**Calculated densities of states near the Fermi level of crystals that contain germanium**

For 16 crystals that contain germanium, the table gives the densities of states near the Fermi level as calculated with LDA in GPAW 26.7.0. The calculations start from structures relaxed with PBEsol. Unlike the other columns, the mean atomic mass comes directly from the formula rather than from the calculations.

| crystal | structure | DOS within 0.2 eV of the Fermi level (states/eV per atom) | mean atomic mass (u) |
|---|---|---|---|
| Ge3SnPb2 | I-4m2 | 0.14 | 125.17 |
| LiAgGeN2 | P-4m2 | 0.15 | 43.09 |
| Zr2SiGe | Pmn2_1 | 0.24 | 70.79 |
| NiPd3Si3Ge | Pm | 0.27 | 66.85 |
| Ni3PtSiGe3 | Pm | 0.33 | 77.14 |
| Zn2Ge | cubic Laves | 0.35 | 67.80 |
| LuNi2GeB2 | I4/mmm | 0.35 | 64.43 |
| ZrTiSi2Ge2 | C2 | 0.35 | 56.75 |
| Pt3RuSi3Ge | R3 | 0.39 | 105.40 |
| Ti3PtGe4 | Pm | 0.51 | 78.65 |
| CoNi3SiGe | P3m1 | 0.57 | 55.95 |
| MnZnGe | P4/nmm | 0.57 | 64.32 |
| Ti2SiGe | Pmmm | 0.58 | 49.11 |
| CrMoGe2S2 | P2/m | 0.68 | 59.55 |
| CrGe | NiAs type | 1.06 | 62.31 |
| Co4GeSn | P-6m2 | 1.36 | 71.18 |

Of all crystals listed, Co4GeSn shows the highest density of states near the Fermi level, at 1.36 states/eV per atom, while Ge3SnPb2 shows the lowest, at 0.14 states/eV per atom. Across the table, the density of states near the Fermi level does not follow the mean atomic mass in any clear way.